The density, volume per atom and formation energy below were calculated for 12 crystals that contain iodine with SevenNet-0, using SevenNet. Unlike the other columns, mean atomic mass is taken from the formula rather than calculated.

| crystal | density (g/cm³) | volume per atom (Å³) | mean atomic mass (u) | formation energy (eV/atom) |
|---|---|---|---|---|
| PdPtBiI (P3m1) | 11.12 | 23.80 | 159.3 | -0.1348 |
| CsTlI3 (cubic perovskite) | 4.83 | 49.39 | 143.6 | -1.0068 |
| Cs3SnPb2I9 (P-3m1) | 4.46 | 51.47 | 138.3 | -1.1254 |
| Cs2LiLaI6 (Fm-3m) | 4.20 | 46.37 | 117.3 | -1.6305 |
| RbSnI3 (cubic perovskite) | 3.99 | 48.70 | 117.0 | -1.0325 |
| K2InAuI6 (P4/mmm) | 4.55 | 42.05 | 115.1 | -0.8630 |
| K2GaAuI6 (P4/mmm) | 4.64 | 39.56 | 110.6 | -0.8415 |
| Cu5AuI6 (P3m1) | 6.14 | 28.75 | 106.3 | -0.2335 |
| Cs2IF (R-3m) | 4.06 | 42.13 | 102.9 | -2.0973 |
| KSnI2Br (P4/mmm) | 3.62 | 45.11 | 98.3 | -1.0807 |
| CsRbPdIBr5 (Imm2) | 4.25 | 36.92 | 94.6 | -1.0914 |
| BaSrI2F2 (P2_1/m) | 4.03 | 35.52 | 86.1 | -2.9058 |

The formation energy is highest for PdPtBiI, at -0.1348 eV/atom, and lowest for BaSrI2F2, at -2.9058 eV/atom. A higher density tends to go with a higher formation energy. Compare Cs3SnPb2I9 with RbSnI3. With 4.46 g/cm³, Cs3SnPb2I9 has the higher density (against 3.99 g/cm³), yet its formation energy of -1.1254 eV/atom is lower than the -1.0325 eV/atom of RbSnI3. A further exception is Cs2LiLaI6 against KSnI2Br: its density is higher (4.20 g/cm³ against 3.62 g/cm³), but its formation energy is lower (-1.6305 eV/atom against -1.0807 eV/atom). Density barely separates RbSnI3 from BaSrI2F2 (3.99 g/cm³, 4.03 g/cm³). Formation energy does: -1.0325 eV/atom against -2.9058 eV/atom. The 3 entries that contain gold average -0.6460 eV/atom in formation energy, against -1.3450 eV/atom for all other entries.